# Maximum zone-centre phonon frequency without LO shift, mean nearest-neighbour distance and minimum optical phonon frequency of crystals of space group P-3m1

UPET 0.3.1 calculations with PET-OMAD-S gave the maximum zone-centre phonon frequency without LO shift, mean nearest-neighbour distance and minimum optical phonon frequency of the 17 crystals of space group P-3m1 in the table. The mean atomic mass is given by the formula rather than calculated.

| crystal | mean atomic mass (u) | max. phonon at Γ, no LO shift (cm⁻¹) | mean nearest-neighbour distance (Å) | min. optical phonon at Γ (cm⁻¹) |
|---|---|---|---|---|
| ZnPtSn2 | 124 | 225 | 2.654 | 74 |
| Al4W5 | 114 | 363 | 2.618 | 37 |
| LiAuSn2 | 110 | 385 | 2.735 | 100 |
| ZnGa2Pt | 100 | 250 | 2.540 | 84 |
| SrCd2As2 | 92 | 167 | 2.795 | 61 |
| Al2CdPt | 90 | 331 | 2.560 | 47 |
| WMoC2 | 76 | 730 | 2.193 | 166 |
| Hf2TiC2N | 74 | 661 | 2.227 | 107 |
| SrZn2As2 | 74 | 196 | 2.640 | 69 |
| KLiCu2Te2 | 71 | 305 | 2.781 | 32 |
| CaZn2As2 | 64 | 216 | 2.598 | 71 |
| ReW2O9 | 58 | 1003 | 1.878 | 153 |
| SrGa2H2 | 46 | 1314 | 1.867 | 101 |
| Sc5InN6 | 35 | 642 | 2.240 | 90 |
| Ti3CN2 | 31 | 676 | 2.103 | 190 |
| Si5C | 25 | 723 | 2.122 | 69 |
| SiC | 20 | 971 | 1.813 | 154 |

SrGa2H2 has the highest maximum zone-centre phonon frequency without LO shift in the table (1314 cm⁻¹), and SrCd2As2 has the lowest maximum zone-centre phonon frequency without LO shift (167 cm⁻¹). A higher maximum zone-centre phonon frequency without LO shift generally goes with a smaller mean nearest-neighbour distance here, though not in every case. The tendency fails for LiAuSn2 compared with ZnGa2Pt. Its maximum zone-centre phonon frequency without LO shift is higher (385 cm⁻¹ against 250 cm⁻¹), but its mean nearest-neighbour distance is larger (2.735 Å against 2.540 Å).